The mean nearest-neighbour distance, Fermi velocity and density of states near the Fermi level shown below were not measured but calculated, with PBE in GPAW, for 8 crystals of two elements. The values of mean atomic mass are not outcomes of the calculations but follow from the formula of each crystal.

<table>
<tr><th>crystal</th><th>structure</th><th>mean nearest-neighbour distance (Å)</th><th>mean atomic mass (u)</th><th>mean Fermi velocity (×10⁵ m/s)</th><th>DOS within 0.2 eV of the Fermi level (states/eV per atom)</th></tr>
<tr><td>MgPb3</td><td>P-6m2</td><td>3.311</td><td>161.5</td><td>10.666</td><td>0.5</td></tr>
<tr><td>Hf2Zn</td><td>I4/mmm</td><td>2.917</td><td>140.8</td><td>3.891</td><td>0.7</td></tr>
<tr><td>Ag3Ge</td><td>Cu3Au type</td><td>2.935</td><td>99.1</td><td>9.984</td><td>0.3</td></tr>
<tr><td>CuSn</td><td>R-3m</td><td>2.779</td><td>91.1</td><td>11.941</td><td>0.4</td></tr>
<tr><td>AlSb</td><td>Pmmn</td><td>2.866</td><td>74.4</td><td>7.215</td><td>0.5</td></tr>
<tr><td>GaSe</td><td>rock salt</td><td>2.763</td><td>74.3</td><td>9.372</td><td>0.4</td></tr>
<tr><td>SiGe2</td><td>fluorite</td><td>2.693</td><td>57.8</td><td>11.355</td><td>0.5</td></tr>
<tr><td>TiAl2</td><td>P-3m1</td><td>2.840</td><td>33.9</td><td>3.676</td><td>1.0</td></tr>
</table>

If we sort the table by mean nearest-neighbour distance, MgPb3 comes out on top with 3.311 Å, and SiGe2 sits at the bottom with 2.693 Å. As a rule of thumb for this table, a higher mean atomic mass mostly comes with a larger mean nearest-neighbour distance, even if not every pair of crystals follows it. We should not expect the rule to hold for every pair. For GaSe and TiAl2, the mean atomic mass values are 74.3 u and 33.9 u, so GaSe has the higher one, but the mean nearest-neighbour distance values are 2.763 Å and 2.840 Å, and the mean nearest-neighbour distance of GaSe is smaller.